Calculations with HSE06 in the unnamed plane-wave code provided the maximum zone-centre phonon frequency without LO shift, volume per atom, minimum optical phonon frequency and density for the 12 crystals that contain copper in the following table.

```
crystal            max. phonon at Γ, no LO shift (cm⁻¹)  volume per atom (Å³)  min. optical phonon at Γ (cm⁻¹)  density (g/cm³)
Cu3AsS4 (P-43m)                                  353.38                  18.4                               67             4.44
ZrCdCu2Te4 (Aem2)                                232.76                  30.9                               26             5.65
ScCuS2 (I-42d)                                   360.80                  21.3                               65             3.37
Al3Cu2Ru (P4/mmm)                                407.71                  13.2                              117             6.46
CaCuSb (P6_3/mmc)                                225.71                  23.6                               56             5.28
Cu2Ag (P4/nmm)                                   214.53                  14.6                               54             8.93
HfCuN2 (P3m1)                                    649.05                  11.8                               72             9.48
Nb2CuSi2 (Immm)                                  457.36                  14.5                              133             7.02
CuAg (Pmmn)                                      186.70                  15.1                               67             9.44
Cu3N (ReO3 type)                                 661.42                  13.9                              106             6.11
Al2Cu (I4/mcm)                                   316.23                  14.8                              137             4.41
Y3CuN (Pm-3m)                                    358.62                  21.4                               64             5.34
```

There is a tendency for the minimum optical phonon frequency to be lower where the volume per atom is larger. This does not hold for Al2Cu and HfCuN2. The volume per atom of Al2Cu is larger (14.8 Å³ against 11.8 Å³), while its minimum optical phonon frequency is higher (137 cm⁻¹ against 72 cm⁻¹). With almost equal volume per atom, 14.6 Å³ for Cu2Ag and 14.8 Å³ for Al2Cu, the two differ clearly in minimum optical phonon frequency: 54 cm⁻¹ against 137 cm⁻¹. For volume per atom, the extremes are ZrCdCu2Te4 with 30.9 Å³ and HfCuN2 with 11.8 Å³.